For 7 crystals that contain phosphorus the table gives maximum zone-centre phonon frequency without LO shift, formation energy and mean nearest-neighbour distance. The numbers were calculated with PET-OMat-S, run in UPET. The mean atomic mass is not a calculated result. It follows directly from the formula.

```
crystal      structure  max. phonon at Γ, no LO shift (cm⁻¹)  formation energy (eV/atom)  mean nearest-neighbour distance (Å)  mean atomic mass (u)
Pr3BePTe4        P-43m                                   505                      -0.944                               2.7333                   108
Y2AlGaP4            Cm                                   390                      -0.677                               2.4658                    50
MoP            WC type                                   402                      -0.676                               2.4590                    63
LuTaP2Cl2         R-3m                                   347                      -0.597                               2.5869                    81
GaIn3P4           Amm2                                   324                      -0.258                               2.4849                    67
AlIn7Sb2P6          Pm                                   382                      -0.190                               2.5648                    79
Al2In4Sb3P3         Cm                                   347                      -0.182                               2.5944                    81
```

Crystals with a higher maximum zone-centre phonon frequency without LO shift tend to have a lower formation energy, though not in every case. Take AlIn7Sb2P6 and LuTaP2Cl2: the maximum zone-centre phonon frequency without LO shift is higher for AlIn7Sb2P6 (382 cm⁻¹ against 347 cm⁻¹), but the formation energy is higher (-0.190 eV/atom against -0.597 eV/atom). For the 3 crystals that contain indium, the mean maximum zone-centre phonon frequency without LO shift comes to 351 cm⁻¹. The others average 411 cm⁻¹.